In the table that follows, each of 9 crystals with the antifluorite structure is listed with its lattice parameter a, density, density of states near the Fermi level and Fermi velocity, as calculated in SIESTA 5.4.2 with AM05.

| crystal | a (Å) | density (g/cm³) | DOS within 0.2 eV of the Fermi level (states/eV per atom) | mean Fermi velocity (×10⁵ m/s) |
|---|---|---|---|---|
| In2Au | 6.54 | 10.1 | 0.34 | 11.79 |
| In2Ni | 6.13 | 8.3 | 0.45 | 9.47 |
| Al2Pt | 5.91 | 8.0 | 0.39 | 9.99 |
| In2Cu | 6.28 | 7.9 | 0.33 | 12.82 |
| In2Ag | 6.59 | 7.8 | 0.36 | 12.68 |
| Al2Au | 6.01 | 7.7 | 0.30 | 11.08 |
| Al2W | 6.05 | 7.1 | 1.12 | 3.90 |
| V2Ni | 5.51 | 6.4 | 1.78 | 2.46 |
| Al2Cu | 5.74 | 4.1 | 0.28 | 11.47 |

If we order the crystals by lattice parameter a, the Fermi velocity mostly increases along the list, so a larger lattice parameter a tends to come with a higher Fermi velocity. In2Ni and Al2Cu go against this tendency. In2Ni has the larger lattice parameter a (6.13 Å against 5.74 Å), yet its Fermi velocity is lower: 9.47 ×10⁵ m/s against 11.47 ×10⁵ m/s. No steady trend in the lattice parameter a appears in the series In2Cu 6.28 Å, In2Ag 6.59 Å, In2Au 6.54 Å, even though only one element descends its group of the periodic table.